### Density of states near the Fermi level and net spin moment per atom for crystals of space group P4/mmm

This table collects 11 crystals of space group P4/mmm together with their density of states near the Fermi level and net spin moment per atom. The values come from calculations with PBE, run in CP2K. Before these calculations, the crystal structures had been relaxed with a different method, PBEsol.

```
crystal	DOS within 0.2 eV of the Fermi level (states/eV per atom)	net moment per atom (μB)
Ti2ZnAg	0.98	0.332
Fe2Ni2N	0.84	1.232
Fe6NiPt	0.84	2.173
Mn2CoNi	0.71	2.207
Sr2Ir2O5	0.65	0.164
Fe6CoPt	0.54	2.304
MnGa2Ru	0.51	0.681
Mn2CoAu	0.44	2.261
MnGa2Co	0.42	0.576
VMn2FeO6	0.29	1.258
La2MnAlO6	0.11	0.377
```

The density of states near the Fermi level does not follow the net spin moment per atom in any clear way for these crystals. We can split the table into two groups: 6 crystals that contain manganese, with a mean density of states near the Fermi level of 0.41 states/eV per atom, and the rest, with a mean of 0.77 states/eV per atom.